The following table gives the work function and surface energy of 10 films with (111) faces, as calculated in Quantum ESPRESSO with PBEsol.

```
crystal     crystal structure    film  work function (eV)  surface energy (J/m²)
Au3Pd(111)         Cu3Au type   7.0 Å               5.369                   1.17
MnBe3(111)         Cu3Au type  11.2 Å               5.295                   2.76
AlPt3(111)         Cu3Au type   6.7 Å               5.281                   1.98
ZnAu3(111)         Cu3Au type   7.0 Å               5.039                   0.96
TiPd3(111)         Cu3Au type   6.7 Å               5.022                   1.98
Cu3Pd(111)         Cu3Au type   8.4 Å               4.972                   1.66
NiSi2(111)           fluorite  12.5 Å               4.557                   1.20
PtSn2(111)           fluorite  11.2 Å               4.197                   0.65
Al(111)                   fcc   7.0 Å               3.981                   0.93
LaTl3(111)         Cu3Au type   8.3 Å               3.560                   0.75
```

In most cases, a larger work function goes together with a higher surface energy. Compare Au3Pd(111) and TiPd3(111): the work function is larger for Au3Pd(111) (5.369 eV as opposed to 5.022 eV), yet the surface energy of Au3Pd(111) is lower, at 1.17 J/m² against 1.98 J/m². Of the crystals in the table, Au3Pd(111) has the largest work function, at 5.369 eV, and LaTl3(111) has the smallest, at 3.560 eV. Two crystals with nearly equal work function are ZnAu3(111) (5.039 eV) and TiPd3(111) (5.022 eV). Their surface energy still differs clearly: 0.96 J/m² for ZnAu3(111), 1.98 J/m² for TiPd3(111). Splitting the table by whether the crystals contain palladium gives 3 crystals with a mean work function of 5.121 eV, and a mean of 4.559 eV for the rest.